## Calculated density of states near the Fermi level and work function for films with (100) faces

Calculations with PW91 in SIESTA provide the density of states near the Fermi level and work function of 19 films with (100) faces, which are given in the table below. The crystal structures had been relaxed with PBE before these calculations.

```
crystal	crystal structure	film	DOS within 0.2 eV of the Fermi level (states/eV per atom)	work function (eV)
Na4PdPtAs4(100)	C2/m	13.6 Å	0.121	2.163
GePb2(100)	I-4m2	7.0 Å	0.258	3.919
CoNi2Si6(100)	I4/mmm	7.6 Å	0.266	4.767
TiVO4(100)	Cmmm	9.8 Å	0.323	5.985
Zr4TiC5(100)	C2/m	14.2 Å	0.351	2.949
Ni2SiGe(100)	P2_1	4.7 Å	0.413	4.472
PdPtSi(100)	I-4m2	8.2 Å	0.420	4.959
PdSi(100)	Pnma	11.2 Å	0.421	4.786
TaWSi4(100)	C2/m	16.0 Å	0.434	4.238
NiPdGe2(100)	Pmn2_1	5.4 Å	0.447	4.305
ZrPtSi2(100)	Pmn2_1	6.1 Å	0.507	4.163
TiNbB2(100)	Pmn2_1	9.3 Å	0.538	3.673
TiSi(100)	Pnma	9.8 Å	0.570	2.729
HfTiSi2(100)	–	7 Å, Hf at the surface	0.573	3.403
La2NiS4(100)	I4/mmm	11.7 Å	0.581	4.948
Sc2Ni2Sn(100)	P4/mbm	7.1 Å	0.748	2.838
Ti2CoNiSi2(100)	Pmn2_1	3.7 Å	0.857	4.269
TiNbSi2(100)	Immm	5.4 Å	0.910	3.844
Co3Ag(100)	I4/mmm	3.7 Å	1.092	4.116
```

Sorting the crystals by work function gives no recognizable order in the density of states near the Fermi level.